Mean nearest-neighbour distance and energy above the bulk for sheets that contain carbon

This page collects calculated mean nearest-neighbour distance and energy above the bulk for 15 sheets that contain carbon. The calculations used PBE+D3(BJ) as implemented in GPAW.

| crystal | form | mean nearest-neighbour distance (Å) | energy above the bulk (J/m²) |
|---|---|---|---|
| NbBiC2 | 2 layers | 2.1173 | 0.6 |
| SiPbCS | single layer | 2.0348 | 0.2 |
| Ge2CO2 | 4 layers | 1.8544 | 0.4 |
| YCBr | 2 layers | 2.1734 | 0.3 |
| K2Pb3C3O9F2 | single layer | 1.7080 | 0.5 |
| BeSiTeC | 4 layers | 2.0198 | 0.7 |
| HgSiSeC | single layer | 2.0714 | 0.4 |
| ZnSiCS | 3 layers | 1.9564 | 0.5 |
| TaPC2 | 2 layers | 1.9502 | 0.5 |
| Nb2CS2 | single layer | 2.3272 | 0.6 |
| WSeC | single layer | 2.0306 | 0.8 |
| LaYC2I2 | 2 layers | 2.3020 | 0.3 |
| Si2CO2 | 3 layers | 1.7256 | 0.4 |
| Y2C2IBr | 2 layers | 2.2082 | 0.3 |
| VBiC2 | 3 layers | 2.0227 | 0.6 |

We see no clear link between the energy above the bulk and the mean nearest-neighbour distance among these crystals.